Calculated bulk modulus and shear modulus for crystals of three elements

The table gives bulk modulus and shear modulus for 13 crystals of three elements, calculated with PBEsol in VASP 6.6.1.

```
crystal          structure  bulk modulus (GPa)  shear modulus (GPa)
ScTi2B6               R-3m               241.6                251.6
TaTlPt        half-Heusler               172.9                 57.9
Cd3CoO4              Pm-3m               155.5                 43.8
Hf2N2O              Cmc2_1                87.2                 22.0
BaFe2As2            I4/mmm                85.8                 47.1
YScAg2              P4/mmm                82.0                 29.5
LaY3As4              Pm-3m                78.7                 50.4
Li3AgF4              Pm-3m                68.3                 20.7
Mg2HgS3               P3m1                58.6                 16.9
BaPb2S3              P-3m1                55.0                 28.8
CsCaH3    cubic perovskite                25.4                 20.7
RbKS3               Cmc2_1                17.6                 10.0
CsKH2               P4/mmm                12.0                  8.5
```

As a rule, though not in every case, the crystals with a higher shear modulus also have a higher bulk modulus. An exception is LaY3As4. Its shear modulus, 50.4 GPa, is higher than that of Hf2N2O, 22.0 GPa, but its bulk modulus, 78.7 GPa, is lower than the 87.2 GPa of Hf2N2O. The shear modulus is highest for ScTi2B6 and lowest for CsKH2.